# Sheets that contain tin: energy above the bulk and minimum direct gap

The values in this table are energy above the bulk and minimum direct gap for 13 sheets that contain tin, calculated in SIESTA at the LDA level.

```
crystal	form	energy above the bulk (J/m²)	minimum direct gap (eV)
CdSn5O6	2 layers	0.62	0.631
CdSn3O4	2 layers	0.61	0.963
Sn2SeS	2 layers	0.55	0.652
ZnSn3O4	2 layers	0.44	1.743
SnPb2O3	2 layers	0.44	1.704
Pt2SnSe3S3	2 layers	0.37	0.993
GeSnSe4	single layer	0.32	0.354
SnSe2	single layer	0.31	1.109
GeSn2Se3S3	single layer	0.31	0.488
Sn3Se5S	2 layers	0.29	0.655
Sn2SeS3	single layer	0.29	1.036
SnSeS	3 layers	0.28	1.096
GeSnSe2S2	2 layers	0.25	0.364
```

The minimum direct gap does not say much about the energy above the bulk here. The two do not follow any clear pattern. The minimum direct gap is almost identical for Sn2SeS (0.652 eV) and Sn3Se5S (0.655 eV), while the energy above the bulk is quite different: 0.55 J/m² against 0.29 J/m².